Comparing elastic constant C44 and density of states near the Fermi level across crystals with the half-Heusler structure

We used SIESTA 5.4.2 with PBEsol to calculate the elastic constant C44 and density of states near the Fermi level of 9 crystals with the half-Heusler structure. The table shows what came out.

| crystal | C44 (GPa) | DOS within 0.2 eV of the Fermi level (states/eV per atom) |
|---|---|---|
| HfCoSi | 39.4 | 1.569 |
| InNiSn | 40.3 | 0.381 |
| InAuSn | 17.1 | 0.342 |
| MgAuSn | 35.1 | 0.338 |
| InPtSn | 31.2 | 0.312 |
| InAgSn | 1.5 | 0.303 |
| LiScSn | 38.8 | 0.197 |
| MgAuSb | 38.4 | 0.169 |
| LuAuSn | 55.1 | 0.070 |

We looked for a link between the elastic constant C44 and the density of states near the Fermi level, but in this table there is no clear one. For the 4 crystals in the table that contain indium, the mean elastic constant C44 comes to 22.5 GPa. For all the others it is 41.4 GPa.

If we only looked at the elastic constant C44, HfCoSi and LiScSn would seem alike (39.4 GPa and 38.8 GPa), but the density of states near the Fermi level separates them clearly (1.569 states/eV per atom against 0.197 states/eV per atom). Of all the crystals in the table, LuAuSn has the highest elastic constant C44 (55.1 GPa) and InAgSn the lowest (1.5 GPa).